## Summary of mean nearest-neighbour distance and minimum direct gap across crystals that contain germanium

I've put the mean nearest-neighbour distance and minimum direct gap of 10 crystals that contain germanium into the table below. The figures come from PBEsol calculations run in the unnamed code.

```
crystal           mean nearest-neighbour distance (Å)  minimum direct gap (eV)
Si3Ge (P-4m2)                                    2.37                    0.524
ScGeSe2I (I-4m2)                                 2.67                    0.856
Si5Ge3 (R3m)                                     2.37                    0.970
Mg2GeSnS6 (R3)                                   2.45                    1.247
Cd4SiGeO8 (I-4)                                  1.85                    1.357
Si5Ge (P3m1)                                     2.36                    1.373
HfSiGe2O8 (Pm)                                   1.87                    1.810
Mg2GeO4 (P-3m1)                                  1.86                    3.436
SiGeN2O (Cc)                                     1.70                    3.812
HfGeO4 (P-6m2)                                   1.78                    4.447
```

Of all the crystals here, ScGeSe2I has the largest mean nearest-neighbour distance (2.67 Å) and SiGeN2O the smallest (1.70 Å). The table suggests that the minimum direct gap tends to be smaller in crystals whose mean nearest-neighbour distance is larger, at least as a rule. HfSiGe2O8 goes against this: its mean nearest-neighbour distance is larger than that of Cd4SiGeO8 (1.87 Å against 1.85 Å), yet its minimum direct gap is larger (1.810 eV against 1.357 eV). With a mean nearest-neighbour distance of 1.87 Å, HfSiGe2O8 is very close to Mg2GeO4 at 1.86 Å. Their minimum direct gap is another matter, at 1.810 eV and 3.436 eV respectively.